The 18 crystals that contain oxygen in this table are compared by band gap and volume per atom. The calculations used PBE and were run in VASP 6.6.1.

```
crystal,band gap (eV),volume per atom (Å³)
Ba3SiO (Pm-3m),0.000,31.9
Ta2CO (P-6m2),0.000,11.4
InCuO (P4_222),0.000,18.6
BaHfO2 (R3m),0.000,20.5
Sr2MnCoO5 (P4/mmm),0.000,12.6
K2TaVO6 (P4mm),0.000,14.9
MgPt6PbO8 (Pm-3),0.000,12.5
La3Ti2N3O4 (Immm),0.990,13.5
SiSn3O8 (P2/m),1.082,11.4
BaSrCaMoO6 (F-43m),2.078,14.8
Ti2SnO6 (C222),3.416,21.4
Li4AlGa3O8 (C2),3.452,11.4
K6Si2O7 (P2_1/c),3.498,17.8
LuTa2AlO8 (P2),3.622,11.5
SrHfO3 (P4/mbm),3.698,13.9
La2BeSnO6 (R-3),3.726,12.1
La3LuO6 (Cm),3.905,15.8
LaYTa2O8 (C2),4.023,13.3
```

The table shows no clear relation between volume per atom and band gap. The mean volume per atom is 22.4 Å³ for the 3 crystals that contain barium and 14.1 Å³ for all others. As is usual for PBE, the calculated band gaps tend to lie below measured values. Such calculations leave open whether all these crystals can be made. Several of them exist only on paper.